## Values of net spin moment per atom and mean nearest-neighbour distance in crystals that contain tantalum

For 12 crystals that contain tantalum I have put together the net spin moment per atom and mean nearest-neighbour distance below. None of these numbers are measured. They come from PBEsol calculations run in GPAW. I should add that the mean atomic mass was not calculated in the runs. You get it from the formula alone.

```
crystal        structure  net moment per atom (μB)  mean nearest-neighbour distance (Å)  mean atomic mass (u)
TaVO4             Cmc2_1                      0.33                                1.940                    49
TiTaO4           P-42_1m                      0.14                                1.988                    49
TaFeGe2O6         P4/mmm                      0.24                                2.019                    48
Ta2CrN3              P-6                      0.19                                2.042                    76
Ca2TaFeO6         P4/mmm                      0.27                                2.054                    41
TaFeSn2O6         P4/mmm                      0.33                                2.091                    57
TaFePb2O6         P4/mmm                      0.38                                2.108                    75
TaRuPb2O6         P4/mmm                      0.09                                2.121                    79
Ti4Ta2CrAlC4       P-6m2                      0.22                                2.228                    57
TaVSe5              I4mm                      0.02                                2.335                    90
TaMnFe4            P-6m2                      1.44                                2.448                    77
TaFe3         Cu3Au type                      0.73                                2.574                    87
```

- Of the crystals in the table, TaMnFe4 has the largest net spin moment per atom (1.44 μB) and TaVSe5 the smallest net spin moment per atom (0.02 μB).
- Knowing the mean nearest-neighbour distance of a crystal here tells you little about its net spin moment per atom.
- Look at TaFeGe2O6 0.24 μB, TaFeSn2O6 0.33 μB, TaFePb2O6 0.38 μB, where just one element goes down the periodic table within its group. The net spin moment per atom increases throughout.
- Averaged over the 6 crystals that contain iron, the net spin moment per atom is 0.56 μB. For the remaining crystals the mean is 0.17 μB.

One caution: a calculation of this kind does not show that a crystal can be made. Some of the ones here exist only on paper.